Computed minimum direct gap and effective hole mass of crystals of two elements

For 10 crystals of two elements, the table gives the minimum direct gap and effective hole mass as calculated with PBEsol+D3(BJ). The calculations were run in PySCF 2.15.1. These values were computed on structures that had already been relaxed with PBEsol. The mean atomic mass needs no calculation of this kind, since it follows from the formula of each crystal.

```
crystal,structure,minimum direct gap (eV),hole mass (mₑ),mean atomic mass (u)
GaAs,zinc blende,0.3,0.1,72
SiC,zinc blende,4.5,0.5,20
ZnO,zinc blende,0.5,0.3,41
ZnSe,zinc blende,1.1,0.2,72
Li2Te,antifluorite,3.0,0.4,47
ZnS,zinc blende,2.0,0.3,49
GaP,zinc blende,1.7,0.2,50
GaN,zinc blende,1.6,0.3,42
KH,rock salt,3.1,1.1,20
AlN,wurtzite,4.2,0.6,20
```

The minimum direct gap ranges from 0.3 eV for GaAs to 4.5 eV for SiC. On the whole, the effective hole mass tends to be larger where the minimum direct gap is larger. This does not hold for GaP and ZnO. Although GaP has a larger minimum direct gap, 1.7 eV against 0.5 eV, its effective hole mass of 0.2 mₑ is smaller than the 0.3 mₑ of ZnO. No uniform trend of the minimum direct gap accompanies the steps down the group in GaN 1.6 eV, GaP 1.7 eV, GaAs 0.3 eV.